Table of band gap and formation energy for crystals that contain tellurium

For 6 crystals that contain tellurium, the table reports the band gap and formation energy as calculated with PBEsol in VASP.

| crystal | structure | band gap (eV) | formation energy (eV/atom) |
|---|---|---|---|
| Zn8Te4Se3S | I-4m2 | 0.88 | -0.517 |
| Sn2Pb6Te2Se5S | Pm | 0.15 | -0.451 |
| SnPb3Te4 | P4/mmm | 0.24 | -0.349 |
| MgHg3Te3Se | P4/mmm | 0.00 | -0.256 |
| ZnCdHg4Te6 | Cm | 0.00 | -0.220 |
| Ge4Te3S5 | Cm | 0.00 | -0.117 |

A higher formation energy generally goes along with a smaller band gap in this table, although the trend is not strict. Compared with Sn2Pb6Te2Se5S, SnPb3Te4 has a higher formation energy (-0.349 eV/atom against -0.451 eV/atom) and still a band gap that is larger (0.24 eV against 0.15 eV).

The band gaps from PBEsol usually fall below the measured ones.